### Density of states near the Fermi level, work function and surface energy for a set of films that contain silicon

Below are density of states near the Fermi level, work function and surface energy for 6 films that contain silicon. These are calculated values, obtained with PBE in Quantum ESPRESSO.

| crystal | crystal structure | film | DOS within 0.2 eV of the Fermi level (states/eV per atom) | work function (eV) | surface energy (J/m²) |
|---|---|---|---|---|---|
| TiPdSi2(010) | P2_1/m | 7.1 Å | 0.640 | 4.52 | 1.35 |
| TaNiSi2(100) | Pmn2_1 | 8.2 Å | 0.435 | 4.41 | 1.15 |
| Zr2Si3Ge(001) | C2/m | 14.9 Å | 0.242 | 4.21 | 1.25 |
| ScZr3Si4(100) | Imm2 | 5.7 Å | 0.753 | 3.90 | 2.14 |
| HfSi2(100) | Fddd | 3.8 Å | 0.555 | 3.71 | 1.80 |
| YTiSi(100) | P4/nmm | 6.1 Å | 1.010 | 3.53 | 1.62 |

- YTiSi(100) and Zr2Si3Ge(001) mark the two ends of the density of states near the Fermi level range. The value is 1.010 states/eV per atom for YTiSi(100) and 0.242 states/eV per atom for Zr2Si3Ge(001).
- The surface energy and the density of states near the Fermi level tend to increase together in this table.
- Zr2Si3Ge(001) and TaNiSi2(100) go against this tendency. Zr2Si3Ge(001) has the higher surface energy of the two (1.25 J/m² against 1.15 J/m²). Yet its density of states near the Fermi level is lower: 0.242 states/eV per atom against 0.435 states/eV per atom.